The 17 crystals of space group P3m1 in the table were treated with PET-OMat-S in UPET 0.3.1, and their elastic constant C33, elastic constant C44 and mean nearest-neighbour distance are given as calculated. The column of mean atomic mass is fixed by the composition and does not depend on the calculations.

```
crystal,C33 (GPa),mean atomic mass (u),C44 (GPa),mean nearest-neighbour distance (Å)
ZrTiRuN3,264,47.03,126.5,2.1349
NiIrRu,480,117.33,119.0,2.6041
HfNbCrN3,300,60.90,115.7,2.1307
TiCrMoN3,349,39.64,112.6,2.0934
VSi4C5,454,22.33,84.3,1.9002
Nb2Fe8WMo,282,76.03,79.3,2.4749
Ti2TaNbCo8,325,70.09,64.8,2.4778
HfNb3Mo2C3,370,76.13,64.3,2.1751
LaLuO3,140,72.38,60.9,2.2777
Al3P2N,213,26.15,42.7,2.1436
Al4Ni2Ru2Mo,175,58.16,41.2,2.4250
Zn2BeSeS2,148,47.14,30.1,2.2886
Ga4In2As3P3,133,68.85,29.1,2.4792
TiGeSnC,188,62.80,25.6,2.2016
MgZn3Se4,99,67.04,19.6,2.4949
LaScGaN3,295,49.27,17.8,2.2962
AlSbPN,97,48.43,15.8,2.1370
```

No crystal in the table exceeds ZrTiRuN3 in elastic constant C44, at 126.5 GPa, and none falls below AlSbPN, at 15.8 GPa. Crystals with a higher elastic constant C33 tend to have a higher elastic constant C44 as well.

One departure from this trend concerns LaScGaN3 and LaLuO3. Although the elastic constant C33 of LaScGaN3 is higher (295 GPa versus 140 GPa), its elastic constant C44 is lower (17.8 GPa versus 60.9 GPa). Although the elastic constant C33 is almost equal for the two crystals (300 GPa for HfNbCrN3, 295 GPa for LaScGaN3), they differ clearly in elastic constant C44 (115.7 GPa against 17.8 GPa).